Mean nearest-neighbour distance and surface energy calculated for films with (10-10) faces

In this example, 14 films with (10-10) faces are compared. Their mean nearest-neighbour distance and surface energy were calculated with CHGNet 0.3.0, using the chgnet package.

\begin{tabular}{lrrrr}
\hline
crystal & crystal structure & film & mean nearest-neighbour distance (Å) & surface energy (J/m²) \\
\hline
NaInO2(10-10) & R-3m & 4.7 Å & 2.1318 & 1.19 \\
NbN(10-10) & NiAs type & 7.7 Å & 2.1623 & 0.77 \\
Co2PdSi6(10-10) & P-3m1 & 13.1 Å & 2.2923 & 1.08 \\
Fe2Si(10-10) & P-3m1 & 13.6 Å & 2.3396 & 1.29 \\
VP(10-10) & NiAs type & 13.6 Å & 2.3612 & 0.75 \\
FeGe(10-10) & P6/mmm & 10.0 Å & 2.4079 & 1.01 \\
Ni(10-10) & hcp & 8.6 Å & 2.4392 & 1.82 \\
Mg6Te2SeS3(10-10) & P31m & 6.4 Å & 2.4772 & 0.31 \\
MgCd5SeS5(10-10) & P31m & 6.2 Å & 2.5019 & 0.20 \\
FeSb(10-10) & NiAs type & 3.4 Å & 2.5671 & 0.76 \\
Cd6TeSe2S3(10-10) & P31m & 19.5 Å & 2.5896 & 0.15 \\
Mg4PBr5(10-10) & P-62m & 20.4 Å & 2.5920 & 0.07 \\
BaMoS3(10-10) & P6\_3/mmc & 11.5 Å & 2.6051 & 0.08 \\
KAu2(10-10) & P6\_3/mmc & 5.0 Å & 2.9812 & 0.14 \\
\hline
\end{tabular}

The lowest surface energy in this set, 0.07 J/m², belongs to Mg4PBr5(10-10), and the highest surface energy, 1.82 J/m², belongs to Ni(10-10). When the crystals are compared in pairs, the one with the higher surface energy usually has the smaller mean nearest-neighbour distance. Not all crystals follow the trend, as Ni(10-10) and NbN(10-10) show. The surface energy is higher for Ni(10-10) (1.82 J/m² versus 0.77 J/m²), but the mean nearest-neighbour distance of Ni(10-10), 2.4392 Å, is larger than that of NbN(10-10), 2.1623 Å. The table can be split into the 4 crystals that contain sulfur and the rest. The mean surface energy is 0.18 J/m² for the first group and 0.89 J/m² for the second.